This table holds the calculated gap between filled and empty levels, defect formation energy and maximum atomic spin moment of 11 phosphorus interstitials. The calculations were done in VASP at the PBEsol level.

| crystal | crystal structure | defect | gap between filled and empty levels (eV) | defect formation energy (eV) | max. spin moment of an atom (μB) |
|---|---|---|---|---|---|
| AlGa2P2N | Imm2 | P interstitial, cell of 31 atoms | 0.000 | 0.7 | 0.19 |
| K4Na4AsPCl2 | Pm | P interstitial, cell of 25 atoms | 0.054 | 0.7 | 0.17 |
| Na4HgP2 | R-3m | P interstitial, cell of 29 atoms | 0.251 | 1.2 | 0.17 |
| AgPS3 | C2/m | P interstitial, cell of 31 atoms | 0.120 | 1.5 | 0.16 |
| AlGa3SbAs2P | Cm | P interstitial, cell of 33 atoms | 0.080 | 2.4 | 0.20 |
| In2AsP | R3m | P interstitial, cell of 29 atoms | 0.000 | 2.5 | 0.14 |
| GaAlP2 | P-4m2 | P interstitial, cell of 33 atoms | 0.000 | 3.1 | 0.13 |
| Ga2AsP | P-4m2 | P interstitial, cell of 33 atoms | 0.000 | 3.1 | 0.13 |
| AlB3P4 | P-43m | P interstitial, cell of 33 atoms | 0.000 | 3.1 | 0.12 |
| Na2PS3 | C2/m | P interstitial, cell of 37 atoms | 0.426 | 3.5 | 0.28 |
| BPO4 | I-4 | P interstitial, cell of 31 atoms | 1.060 | 4.9 | 0.35 |

The maximum atomic spin moment is largest for the P interstitial in BPO4 (0.35 μB) and smallest for the P interstitial in AlB3P4 (0.12 μB). Crystals with a larger gap between filled and empty levels mostly have a larger maximum atomic spin moment as well. This does not hold for the P interstitial in AgPS3 and the P interstitial in AlGa2P2N. The gap between filled and empty levels of the P interstitial in AgPS3 is larger (0.120 eV against 0.000 eV), but its maximum atomic spin moment of 0.16 μB is smaller than the 0.19 μB of the P interstitial in AlGa2P2N. We treat neutral defects only, with energies for atoms exchanged with the pure elements.